Calculations with LDA in GPAW give the electron affinity, ionisation energy and band gap of the 9 films that contain sulfur collected in the table. All structures had first been relaxed with PBEsol, and the calculations were then done on them.

| crystal | crystal structure | film | electron affinity (eV) | ionisation energy (eV) | band gap (eV) |
|---|---|---|---|---|---|
| Hg3SeS2(110) | – | 12 Å, Se at the surface | 5.20 | 5.478 | 0.28 |
| HgS(110) | – | 10 Å, S at the surface | 5.26 | 5.722 | 0.46 |
| Pb2SeS(110) | P4mm | 15.3 Å | 3.92 | 4.495 | 0.57 |
| SnS(010) | Pnma | 8.0 Å | 4.31 | 5.344 | 1.04 |
| Cs2RbKS6(010) | Cm | 11.4 Å | 3.34 | 4.667 | 1.33 |
| AgGaS2(110) | I-42d | 16.0 Å | 4.74 | 6.079 | 1.34 |
| Zr3S2O4(001) | – | 8 Å, S at the surface | 5.48 | 6.850 | 1.37 |
| SrSnS3(010) | Pnma | 3.9 Å | 4.28 | 6.694 | 2.41 |
| ZnS(11-20) | wurtzite | 7.6 Å | 3.80 | 6.405 | 2.60 |

Of all the crystals listed, Zr3S2O4(001) has the highest ionisation energy (6.850 eV) and Pb2SeS(110) the lowest (4.495 eV). On the whole, the ionisation energy is higher where the band gap is larger, though the tendency is not without exceptions.

An exception is Cs2RbKS6(010): its band gap is larger than that of HgS(110) (1.33 eV against 0.46 eV), yet its ionisation energy is lower (4.667 eV against 5.722 eV). A similar band gap does not mean a similar ionisation energy. For Cs2RbKS6(010) the values are 1.33 eV and 4.667 eV, for AgGaS2(110) they are 1.34 eV and 6.079 eV.